Using SevenNet with SevenNet-l3i5, I calculated the shear modulus, volume per atom, minimum optical phonon frequency and maximum zone-centre phonon frequency without LO shift of 14 crystals of four elements, as listed below.

```
crystal	structure	shear modulus (GPa)	volume per atom (Å³)	min. optical phonon at Γ (cm⁻¹)	max. phonon at Γ, no LO shift (cm⁻¹)
HfTi3VN5	R3m	115	9.85	95.65	603.8
Mg2Al3InO8	R-3m	82	10.62	137.67	668.9
ZrHfVN3	Imm2	104	11.04	127.51	535.6
ScAlN2O8	C2	20	11.58	107.03	1050.5
YSc2GaN4	I4/mmm	110	12.05	-115.81	509.8
Ca2HfRuO6	C2/m	62	12.46	100.51	769.2
CaCdS2O8	Amm2	27	13.03	51.63	1075.2
Zn2CdNiO4	Cm	18	13.42	58.05	484.1
Y2ScInN4	I4/mmm	92	13.68	134.32	500.6
PtRu3SiGe3	Pm	51	15.10	73.79	350.5
Zr2Hf2Si3Ge	Pm	59	17.86	86.77	366.4
Na2CaZrS4	Pc	24	21.80	76.85	331.4
Al2Ga3As4P	R3m	32	23.05	43.50	411.8
Cs2TiI3Br3	R3m	3	42.03	19.32	217.3
```

In terms of maximum zone-centre phonon frequency without LO shift, CaCdS2O8 was at the top with 1075.2 cm⁻¹ and Cs2TiI3Br3 at the bottom with 217.3 cm⁻¹. The maximum zone-centre phonon frequency without LO shift and the volume per atom tended to move in opposite directions: where the maximum zone-centre phonon frequency without LO shift was higher, the volume per atom was mostly smaller. One exception was CaCdS2O8: its maximum zone-centre phonon frequency without LO shift was higher than that of HfTi3VN5 (1075.2 cm⁻¹ against 603.8 cm⁻¹), yet its volume per atom was larger (13.03 Å³ against 9.85 Å³). Taking only the 5 crystals that contain oxygen, I got a mean maximum zone-centre phonon frequency without LO shift of 809.6 cm⁻¹. The others gave a mean of 425.2 cm⁻¹. We read each negative value in the phonon frequencies as an imaginary frequency. Its presence meant the structure was unstable in the form we had. Calculations of this kind did not show whether all of these crystals can be made, and some of them exist only on paper.